### Calculated electron affinity and ionisation energy across films that contain germanium

Here we compare 12 films that contain germanium by their electron affinity and ionisation energy. Every value comes from an LDA calculation in SIESTA. The structures come from an earlier relaxation with PBE.

```
crystal         crystal structure              film  electron affinity (eV)  ionisation energy (eV)
Si2GeC(11-20)                P3m1             6.9 Å                   4.441                    4.53
ZnGeO3(11-20)                 R-3             7.6 Å                   5.836                    7.50
Si7Ge(010)                   Cmm2   9.5 Å, H-capped                   4.046                    4.72
Ge3N4(0001)                P6_3/m             7.8 Å                   5.510                    6.06
GeSn(010)                  P2_1/m   6.6 Å, H-capped                   3.855                    4.69
SiGe(11-20)                  R-3m   9.9 Å, H-capped                   3.756                    4.61
Si5Ge(010)                   Imm2  11.7 Å, H-capped                   3.774                    4.68
Si2Ge2SnC(010)                 Cm             3.7 Å                   4.229                    4.94
Si3Ge(010)                   Imm2  12.9 Å, H-capped                   4.038                    4.55
Ge2SiN4(010)               P2_1/m             7.6 Å                   5.172                    5.99
Si2GeN4(010)               P2_1/m             6.0 Å                   4.870                    6.33
GeO2(001)                  rutile             5.8 Å                   6.248                    8.26
```

No crystal here has an electron affinity above that of GeO2(001), 6.248 eV, and none falls below that of SiGe(11-20), 3.756 eV. Crystals with a higher ionisation energy mostly have a larger electron affinity as well. Compare GeSn(010) with Si2GeC(11-20). The ionisation energy is higher for GeSn(010), 4.69 eV against 4.53 eV, and still the electron affinity of GeSn(010) is smaller: 3.855 eV against 4.441 eV. On average, the electron affinity comes to 4.291 eV for the 8 crystals that contain silicon and to 5.362 eV for the rest.